## Crystals that contain terbium and their calculated formation energy and volume per atom

This table gives the formation energy and volume per atom of 15 crystals that contain terbium as calculated with PBE in VASP 6.6.1. The mean atomic mass is given for reference and is obtained from the formula alone.

| crystal | formation energy (eV/atom) | mean atomic mass (u) | volume per atom (Å³) |
|---|---|---|---|
| TbCr4P2 (Pnnm) | −0.591 | 61.3 | 13.62 |
| Tb2Co2NiSi4 (Cmce) | −0.686 | 67.4 | 14.97 |
| Tb2Ni5Cu3Au2 (Pmmm) | −0.313 | 99.7 | 15.42 |
| Tb2Ni5Pb (Cmcm) | −0.232 | 102.3 | 17.19 |
| Tb4Mn7Bi6 (Im-3m) | −0.080 | 133.8 | 22.61 |
| Tb3Ni13B2 (P6/mmm) | −0.432 | 70.1 | 12.79 |
| TbNi4As2 (P4_2/mnm) | −0.627 | 77.6 | 14.18 |
| Tb3Tl2Ni2P4 (P-3m1) | −0.915 | 102.4 | 21.77 |
| Tb4Ni13B4 (Cmmm) | −0.384 | 68.7 | 13.45 |
| TbCo4P2 (P4_2/mnm) | −0.754 | 65.2 | 12.67 |
| Pr4Tb5Fe4Hg5 (P4/mmm) | −0.152 | 143.6 | 24.68 |
| TbAlFe2 (P-3m1) | −0.205 | 74.4 | 16.52 |
| TbNiPtSi2 (P4/nmm) | −0.972 | 93.8 | 15.91 |
| TbY3Co4Si4 (P4mm) | −0.755 | 64.5 | 17.54 |
| TbCrC4 (Pbam) | 0.460 | 43.2 | 9.52 |

As a rule, where the mean atomic mass is higher, the volume per atom is larger too. TbNi4As2 and TbY3Co4Si4 go against this tendency: TbNi4As2 has the higher mean atomic mass (77.6 u against 64.5 u), yet its volume per atom is smaller, 14.18 Å³ against 17.54 Å³. In the volume per atom column, the top value is found for Pr4Tb5Fe4Hg5 and the bottom value for TbCrC4, 24.68 Å³ and 9.52 Å³ respectively.